The formation energy, density and lattice parameter a in the following table are calculated values. They were obtained with rev-vdW-DF2 in CP2K 2026.2 for 8 crystals of space group P4/mmm that contain nitrogen. The column with the mean atomic mass was not calculated in the simulations but taken from the formula of each crystal.

| crystal | formation energy (eV/atom) | mean atomic mass (u) | density (g/cm³) | a (Å) |
|---|---|---|---|---|
| YScN2 | -2.0141 | 40.47 | 5.128 | 3.3377 |
| HfInN2 | -0.7599 | 80.33 | 10.597 | 3.2690 |
| LuScN2 | -2.1181 | 61.98 | 8.363 | 3.2671 |
| ZrNbN2 | -1.6178 | 53.04 | 7.763 | 3.1758 |
| ZrSiN2 | -0.7426 | 36.83 | 5.348 | 3.1752 |
| ZrTiN2 | -1.9453 | 41.78 | 6.368 | 3.1364 |
| ScGaN2 | -1.1022 | 35.67 | 5.520 | 3.1117 |
| ScAlN2 | -1.6587 | 24.99 | 4.110 | 3.0524 |

If you compare the mean atomic mass and the lattice parameter a column, you will see that a higher mean atomic mass mostly goes with a larger lattice parameter a. Not every pair fits. Take LuScN2 (mean atomic mass 61.98 u, lattice parameter a 3.2671 Å) and YScN2 (mean atomic mass 40.47 u, lattice parameter a 3.3377 Å): LuScN2 has the higher mean atomic mass, yet its lattice parameter a is smaller. The largest lattice parameter a in the table belongs to YScN2 and the smallest lattice parameter a to ScAlN2.